# Results for crystals that contain oxygen: volume per atom and density

For 8 crystals that contain oxygen, I calculated the volume per atom and density with rigid-ion Morse, using LAMMPS 22 Jul 2025. The values are collected below. Unlike the other columns, the mean atomic mass is taken from the formula rather than from any calculation.

```
crystal,volume per atom (Å³),mean atomic mass (u),density (g/cm³)
SiGeO4 (P-6m2),18.86,27.45,2.42
MgZnO2 (Pna2_1),11.85,30.42,4.26
SiGeSn2O8 (Immm),10.36,38.84,6.23
Zr3TiO8 (R-3m),10.77,37.46,5.78
SiGe3O8 (P2),9.13,31.16,5.67
GeO2 (fluorite),8.94,34.88,6.48
Si3GeO8 (Pmm2),8.62,23.74,4.57
Li2ZnO2 (P-3m1),8.53,22.25,4.33
```

The density and the mean atomic mass broadly rise together. Crystals with a higher density mostly also have a higher mean atomic mass. One departure from the trend: Si3GeO8 has a higher density than MgZnO2 (4.57 g/cm³ versus 4.26 g/cm³), while its mean atomic mass is lower (23.74 u versus 30.42 u). The comparison is explained by the volumes per atom. Those of MgZnO2 and Si3GeO8 are 11.85 Å³ and 8.62 Å³, respectively, so the greater room taken by the atoms of MgZnO2 gives it the lower density even though they are heavier, density being mass per atom over volume per atom. For MgZnO2 the density is 4.26 g/cm³, and for Li2ZnO2 it is 4.33 g/cm³, so the two are close. Their mean atomic masses, however, are 30.42 u and 22.25 u. SiGeO4 shows the lowest density (2.42 g/cm³), and GeO2 the highest (6.48 g/cm³).